On the density of states near the Fermi level and net spin moment per atom of films with (001) faces

For 9 films with (001) faces, the table gives the density of states near the Fermi level and net spin moment per atom as calculated with PBEsol in FLEUR. The crystal structures had been relaxed beforehand with PBE.

| crystal | crystal structure | film | DOS within 0.2 eV of the Fermi level (states/eV per atom) | net moment per atom (μB) |
|---|---|---|---|---|
| NdO(001) | rock salt | 5.0 Å | 6.3 | 1.950 |
| Ni(001) | fcc | 3.5 Å | 1.8 | 0.722 |
| Cu2Pd5(001) | – | 14 Å, Cu at the surface | 1.5 | 0.000 |
| Fe(001) | bcc | 8.5 Å | 1.2 | 2.620 |
| Co2Cu(001) | C2/m | 11.3 Å | 1.0 | 1.133 |
| Fe2Ni(001) | I4/mmm | 16.6 Å | 0.9 | 1.971 |
| FeWMo(001) | – | 13 Å, W at the surface | 0.9 | 0.674 |
| Fe2Co3(001) | I4/mmm | 14.2 Å | 0.7 | 2.115 |
| Sr2VO4(001) | I4/mmm | 19.2 Å | 0.4 | 0.114 |

The highest density of states near the Fermi level in the table belongs to NdO(001), the lowest density of states near the Fermi level to Sr2VO4(001). The net spin moment per atom does not follow the density of states near the Fermi level in any recognisable way within this table.